The minimum direct gap, ionisation energy and electron affinity reported here for 17 films that contain indium are calculated values. I obtained them with PBE+D3(BJ), as implemented in GPAW, and list them in the table. I took the crystal structures from earlier relaxations performed with PBE.

\begin{tabular}{lrrrrr}
\hline
crystal & crystal structure & film & minimum direct gap (eV) & ionisation energy (eV) & electron affinity (eV) \\
\hline
InSb(110) & – & 9 Å, Sb at the surface & 0.8 & 4.419 & 3.642 \\
In3Sb2P(100) & I-4m2 & 9.1 Å & 0.5 & 4.481 & 3.955 \\
GaInAsN(11-20) & R3m & 7.4 Å & 0.5 & 4.482 & 4.261 \\
In2SbAs(110) & – & 9 Å, As at the surface & 0.7 & 4.616 & 3.965 \\
GaInSbP(11-20) & P3m1 & 6.4 Å & 0.7 & 4.785 & 4.426 \\
In3SbAsP(11-20) & P3m1 & 8.9 Å & 0.8 & 4.860 & 4.035 \\
InCuSe2(110) & I-42d & 6.2 Å & 1.0 & 4.962 & 4.074 \\
In2AsP(110) & I-42d & 8.6 Å & 1.0 & 5.077 & 4.084 \\
In3As2P(11-20) & P3m1 & 4.3 Å & 1.9 & 5.110 & 3.418 \\
InN(110) & zinc blende & 14.3 Å & 0.3 & 5.162 & 4.845 \\
In4CdAs4S(11-20) & R3m & 4.3 Å & 1.5 & 5.187 & 3.657 \\
InP(110) & zinc blende & 10.5 Å & 1.0 & 5.191 & 4.142 \\
GaIn2P3(100) & I-4m2 & 8.2 Å & 1.2 & 5.217 & 3.969 \\
Al2Ga2InAs2P3(010) & Cm & 8.0 Å & 1.5 & 5.237 & 3.921 \\
Ga3In2P5(100) & Imm2 & 8.0 Å & 1.4 & 5.358 & 3.911 \\
AlInP2(11-20) & R3m & 4.0 Å & 2.1 & 5.756 & 3.674 \\
AlInO3(001) & C2/m & 17.6 Å & 0.9 & 6.305 & 5.437 \\
\hline
\end{tabular}

Crystals with a larger minimum direct gap tend to have a higher ionisation energy as well, although the trend is not strict. An exception is In3As2P(11-20): its minimum direct gap of 1.9 eV is larger than that of AlInO3(001) (0.9 eV), but its ionisation energy is lower, 5.110 eV compared with 6.305 eV.